For 9 crystals of space group P6/mmm, we calculated the mean nearest-neighbour distance and density with SevenNet-l3i5 as implemented in SevenNet 0.13.0. Unlike the other columns, the mean atomic mass was not calculated but taken from the formula.

| crystal | mean nearest-neighbour distance (Å) | mean atomic mass (u) | density (g/cm³) |
|---|---|---|---|
| NdPt5 | 2.78 | 186.61 | 16.4 |
| HfCo6Ge6 | 2.45 | 74.45 | 9.4 |
| ZrCo6Ge6 | 2.46 | 67.74 | 8.4 |
| LaCo5 | 2.54 | 72.26 | 8.2 |
| TiCo6Ge6 | 2.44 | 64.40 | 8.2 |
| ScNi5 | 2.44 | 56.40 | 7.3 |
| VB2 | 1.92 | 24.19 | 5.1 |
| TiB2 | 1.96 | 23.16 | 4.5 |
| LaH2F | 2.34 | 39.98 | 4.0 |

The highest density in the table belongs to NdPt5, at 16.4 g/cm³, and the lowest density to LaH2F, at 4.0 g/cm³. Crystals with a higher mean atomic mass tend to have a higher density as well. The tendency does not hold for LaCo5 and ZrCo6Ge6. Although LaCo5 has a higher mean atomic mass, 72.26 u compared with 67.74 u, its density of 8.2 g/cm³ is lower than the 8.4 g/cm³ of ZrCo6Ge6.